The mean nearest-neighbour distance and density of crystals that contain copper

None of the values in this table are measured. The mean nearest-neighbour distance and density of these 10 crystals that contain copper come from MACE-MPA-0 calculations carried out in MACE. The mean atomic mass follows from the formula of each crystal and was not calculated.

```
crystal     structure  mean nearest-neighbour distance (Å)  mean atomic mass (u)  density (g/cm³)
HfCdCu2S4       I-42m                               2.3867                  68.3             5.20
AlCuS2           R-3m                               2.2065                  38.7             3.43
Y3Cu2          P6_3/m                               2.8074                  78.8             5.40
InCu             R-3m                               2.7836                  89.2             7.97
AlCu9Pt2       P4/mmm                               2.6074                  82.4            10.69
Mg2InCuSe4         Cm                               2.5281                  67.9             4.30
AlCuIr           Pmmm                               2.4588                  94.2             9.49
MgCdCuO3         P3m1                               2.0411                  41.4             5.10
Ni2CuTeO6          R3                               1.9919                  40.5             6.21
Li2TlCuO2        I4mm                               2.0539                  52.3             6.78
```

In most cases, going to a crystal with a higher mean atomic mass also brings a larger mean nearest-neighbour distance. AlCuIr and Y3Cu2 run against this: AlCuIr has the higher mean atomic mass (94.2 u against 78.8 u), yet its mean nearest-neighbour distance is smaller (2.4588 Å against 2.8074 Å). The mean nearest-neighbour distance runs from 1.9919 Å for Ni2CuTeO6 up to 2.8074 Å for Y3Cu2.